### Computed maximum atomic spin moment and maximum gap near the Fermi level for zirconium-doped crystals

We calculated the maximum atomic spin moment and maximum gap near the Fermi level of 6 zirconium-doped crystals with HSE06, using the unnamed plane-wave code, and collected the results in the table. The structures themselves were relaxed with r2SCAN, not with the method used for the values.

```
crystal,crystal structure,defect,max. spin moment of an atom (μB),max. gap near the Fermi level (eV)
BiFeO3,R3c,"Zr-doped, cell of 40 atoms",4.09,1.434
YS2,C2/m,"Zr-doped, cell of 24 atoms",0.54,1.808
LaY3O6,P3m1,"Zr-doped, cell of 40 atoms",0.15,5.108
ZnS,wurtzite,"Zr-doped, cell of 36 atoms",1.06,2.695
YScTa2O8,P2,"Zr-doped, cell of 48 atoms",0.07,5.522
Ba3V2O8,R-3m,"Zr-doped, cell of 26 atoms",0.44,3.171
```

Start with the extremes: the maximum gap near the Fermi level is largest for Zr-doped YScTa2O8, at 5.522 eV, and smallest for Zr-doped BiFeO3, at 1.434 eV. As a rule, the larger the maximum atomic spin moment, the smaller the maximum gap near the Fermi level, though not without exceptions. Not every pair follows this. For Zr-doped ZnS and Zr-doped YS2 the maximum atomic spin moment is 1.06 μB and 0.54 μB, and the maximum gap near the Fermi level is 2.695 eV and 1.808 eV, so Zr-doped ZnS has the larger maximum atomic spin moment but the larger maximum gap near the Fermi level. Averaged over the 3 crystals that contain yttrium, the maximum gap near the Fermi level is 4.146 eV. The remaining crystals average 2.433 eV.